Computed electron affinity, minimum direct gap and ionisation energy for films with (11-20) faces

We calculated the electron affinity, minimum direct gap and ionisation energy of 9 films with (11-20) faces with HSE06@PBE in GPAW. The table collects the results. The structures had been relaxed with PBEsol before these calculations.

| crystal | crystal structure | film | electron affinity (eV) | minimum direct gap (eV) | ionisation energy (eV) |
|---|---|---|---|---|---|
| GaBP2(11-20) | P3m1 | 7.0 Å | 3.88 | 1.891 | 5.6 |
| Sn3Te2Se(11-20) | P-3m1 | 8.7 Å | 3.80 | 0.958 | 4.6 |
| Zn2HgTe3(11-20) | P3m1 | 8.8 Å | 3.51 | 2.034 | 5.5 |
| Si(11-20) | P6_3/mmc | 9.6 Å, H-capped | 3.17 | 2.256 | 5.1 |
| Al2GaN3(11-20) | P3m1 | 7.8 Å | 3.15 | 3.343 | 6.5 |
| K4ZnP2(11-20) | R-3m | 13.9 Å | 2.10 | 1.131 | 3.2 |
| LaYS3(11-20) | P3m1 | 9.0 Å | 2.09 | 3.475 | 5.4 |
| YAlO3(11-20) | R-3c | 5.3 Å | 1.97 | 5.668 | 7.6 |
| SrCaF4(11-20) | R-3m | 4.0 Å | 1.03 | 7.908 | 8.9 |

The electron affinity is largest for GaBP2(11-20) (3.88 eV) and smallest for SrCaF4(11-20) (1.03 eV). As a tendency, a smaller minimum direct gap is found together with a larger electron affinity. One exception is Zn2HgTe3(11-20), whose electron affinity (3.51 eV) is larger than that of K4ZnP2(11-20) (2.10 eV) while its minimum direct gap (2.034 eV) is larger than that of K4ZnP2(11-20) (1.131 eV).